## Computed density of states near the Fermi level, Fermi velocity and degree of spin polarisation near the Fermi level of crystals of two elements

The table lists the density of states near the Fermi level, Fermi velocity and degree of spin polarisation near the Fermi level of 19 crystals of two elements, calculated with WC in Quantum ESPRESSO. The crystal structures were relaxed beforehand with PBEsol. Unlike the other columns, the mean atomic mass derives from the formula rather than from the calculations.

| crystal | DOS within 0.2 eV of the Fermi level (states/eV per atom) | mean Fermi velocity (×10⁵ m/s) | mean atomic mass (u) | degree of spin polarisation (%) |
|---|---|---|---|---|
| CrSb (NiAs type) | 0.56 | 4.62 | 86.88 | 24 |
| FePd (P4/mmm) | 0.63 | 4.92 | 81.13 | 56 |
| CoCu2 (I4/mmm) | 0.83 | 3.52 | 62.01 | 61 |
| CoAs (wurtzite) | 0.88 | 2.17 | 66.93 | 26 |
| FeAs (NiAs type) | 0.89 | 3.33 | 65.38 | 36 |
| Fe3Au (Cu3Au type) | 0.95 | 3.66 | 91.13 | 69 |
| CoAg2 (I4/mmm) | 1.03 | 3.02 | 91.56 | 75 |
| Fe3Pt (Cu3Au type) | 1.10 | 3.24 | 90.65 | 50 |
| FeCo (R-3m) | 1.10 | 2.91 | 57.39 | 55 |
| CoNi3 (C2/m) | 1.19 | 2.67 | 58.75 | 74 |
| Fe3Ni (Cu3Au type) | 1.37 | 2.56 | 56.56 | 5 |
| NiPt (P4/mmm) | 1.47 | 3.29 | 126.89 | 51 |
| FeAs (rock salt) | 1.47 | 3.10 | 65.38 | 64 |
| CoNi3 (P4/mmm) | 1.51 | 1.90 | 58.75 | 80 |
| Ni3Pt (R-3m) | 1.57 | 2.73 | 92.79 | 77 |
| Ni3Pt (Cmmm) | 1.62 | 2.40 | 92.79 | 67 |
| Ni3Pd (Cmmm) | 1.64 | 2.41 | 70.62 | 79 |
| CoNi2 (fluorite) | 1.72 | 1.51 | 58.77 | 80 |
| CoCu2 (fluorite) | 1.78 | 1.56 | 62.01 | 81 |

On the whole, the density of states near the Fermi level increases with the degree of spin polarisation near the Fermi level, though the trend admits exceptions. One departure from the trend concerns CoCu2 (I4/mmm) and Fe3Ni. The degree of spin polarisation near the Fermi level is 61 % for CoCu2 (I4/mmm) and 5 % for Fe3Ni, while the density of states near the Fermi level is 0.83 states/eV per atom and 1.37 states/eV per atom respectively, so the density of states near the Fermi level of CoCu2 (I4/mmm) is lower. The 3 crystals that contain arsenic have a mean degree of spin polarisation near the Fermi level of 42 %. For the others, the mean is 62 %.